The following 11 crystals that contain bismuth are shown with maximum zone-centre phonon frequencies without LO shift. The calculations used PBEsol and were run in the unnamed code. The mean atomic mass comes from the chemical formula, not from the calculations.

```
crystal        structure  mean atomic mass (u)  max. phonon at Γ, no LO shift (cm⁻¹)
In2CuBiSe2         I-4m2                   110                                   192
TaNbBi2               Cm                   173                                   216
In5Bi2P3           I-4m2                   108                                   288
Zn2Bi           I4_1/amd                   113                                   173
MgHgBi      half-Heusler                   145                                   133
NaBiS2              R-3m                    74                                   252
Ga2BiN3             Imm2                    65                                   660
InBiF4              Cmmm                    67                                   406
Ga4Bi3Sb            I4mm                   128                                   160
K2TaBiO6           Fm-3m                    56                                   823
Li2NbBiO6           P4/m                    41                                   787
```

Of these crystals, K2TaBiO6 has the highest maximum zone-centre phonon frequency without LO shift, at 823 cm⁻¹. MgHgBi has the lowest maximum zone-centre phonon frequency without LO shift, at 133 cm⁻¹. Where the maximum zone-centre phonon frequency without LO shift is higher, the mean atomic mass is mostly lower. Not every pair fits. For TaNbBi2 the maximum zone-centre phonon frequency without LO shift is 216 cm⁻¹, for Zn2Bi it is 173 cm⁻¹, so TaNbBi2 has the higher maximum zone-centre phonon frequency without LO shift. Its mean atomic mass, 173 u, is still higher than that of Zn2Bi, 113 u.